**Calculated surface energy and net spin moment per atom for films with (111) faces that contain nickel**

The table lists the surface energy and net spin moment per atom of 6 films with (111) faces that contain nickel, calculated with PBEsol in GPAW.

\begin{tabular}{lrrrr}
\hline
crystal & crystal structure & film & surface energy (J/m²) & net moment per atom (μB) \\
\hline
Fe3Ni(111) & Cu3Au type & 8.1 Å & 2.582 & 1.93 \\
MnNi3(111) & Cu3Au type & 6.1 Å & 2.457 & 1.28 \\
FeNi3(111) & Cu3Au type & 8.1 Å & 2.365 & 1.18 \\
Ni(111) & fcc & 12.0 Å & 2.307 & 0.66 \\
AlNi3(111) & Cu3Au type & 4.1 Å & 2.217 & 0.25 \\
Ni3Pt(111) & Cu3Au type & 8.3 Å & 2.093 & 0.64 \\
\hline
\end{tabular}

There is a tendency for the surface energy to be higher when the net spin moment per atom is larger. Ni3Pt(111) and AlNi3(111) run counter to this tendency. The net spin moment per atom of Ni3Pt(111) (0.64 μB) exceeds that of AlNi3(111) (0.25 μB), whereas the surface energy of Ni3Pt(111) (2.093 J/m²) is lower than that of AlNi3(111) (2.217 J/m²). Fe3Ni(111) has the highest surface energy in the table, 2.582 J/m², and Ni3Pt(111) has the lowest surface energy, 2.093 J/m².